I have now computed band gaps for 16 crystals of space group Amm2 with TPSS, running VASP 6.6.1, and the results are collected in the following table. Mean atomic masses follow from the formulas alone. They are not output of the calculations.

| crystal | band gap (eV) | mean atomic mass (u) |
|---|---|---|
| ScPb2BiO6 | 0.00 | 76.4 |
| Ba2TiSnO6 | 2.25 | 53.7 |
| ScTaGe2O6 | 3.02 | 46.7 |
| Ba2HfTiO6 | 2.51 | 59.7 |
| ZrHf3N2 | 0.00 | 109.1 |
| TiWSi4 | 0.00 | 57.3 |
| Ba3ZrTi2O9 | 2.54 | 49.5 |
| Ga2In6Te7S | 0.00 | 109.6 |
| GaIn3AsN3 | 0.00 | 66.4 |
| Ba2ScTaO6 | 1.29 | 59.7 |
| Al2GaInSb4 | 0.19 | 90.7 |
| Ba2TiPbO6 | 0.67 | 62.6 |
| BaCaTi2O6 | 2.04 | 36.9 |
| Ba3HfTi2O9 | 2.49 | 55.3 |
| Al2GaInP4 | 1.45 | 45.3 |
| Co3Ir3W2 | 0.00 | 140.1 |

Averaged over the 9 crystals that contain oxygen, the band gap is 1.87 eV. For the rest it is 0.23 eV. As far as I can see, the mean atomic mass tends to run against the band gap: where the band gap is larger, the mean atomic mass is usually lower. I note an exception in Ba2HfTiO6 compared with Al2GaInP4: its band gap is larger (2.51 eV versus 1.45 eV), while its mean atomic mass is higher (59.7 u versus 45.3 u). The same kind of exception appears for Al2GaInSb4 and TiWSi4. With 0.19 eV, the band gap of Al2GaInSb4 is larger than the 0.00 eV of TiWSi4, yet the mean atomic mass of Al2GaInSb4, 90.7 u, is higher than that of TiWSi4, 57.3 u. These results do not establish that all of the crystals can be made. Some of them exist so far only on paper.